## Calculated formation energy and lattice parameter a for crystals of space group P1 that contain germanium

The formation energy and lattice parameter a given here for 8 crystals of space group P1 that contain germanium were obtained by calculation, using PET-MAD-S 1.6 as implemented in UPET.

```
crystal        formation energy (eV/atom)  a (Å)
PdPt7Si7Ge                          -0.65  5.705
ZnCu2GeTeSe3                        -0.38  5.710
HfSi4GeN8                           -1.02  5.761
ZnCu2GeTe2Se2                       -0.33  5.826
Li2ZnGeTe2Se2                       -0.78  6.136
ZnAg2GeTe2Se2                       -0.31  6.206
ZnAu2GeTe2Se2                       -0.22  6.560
Li4Ge2Se5S                          -0.92  6.700
```

Li4Ge2Se5S has the largest lattice parameter a in this set, 6.700 Å, while PdPt7Si7Ge has the smallest, 5.705 Å. Knowing the lattice parameter a of a crystal in this set does not tell you much about its formation energy. The series ZnCu2GeTe2Se2 5.826 Å, ZnAg2GeTe2Se2 6.206 Å, ZnAu2GeTe2Se2 6.560 Å replaces one element by the next heavier member of its group each time. The lattice parameter a increases at each step. Calculations of this kind do not show whether all of these crystals can be made, and some of them exist only on paper.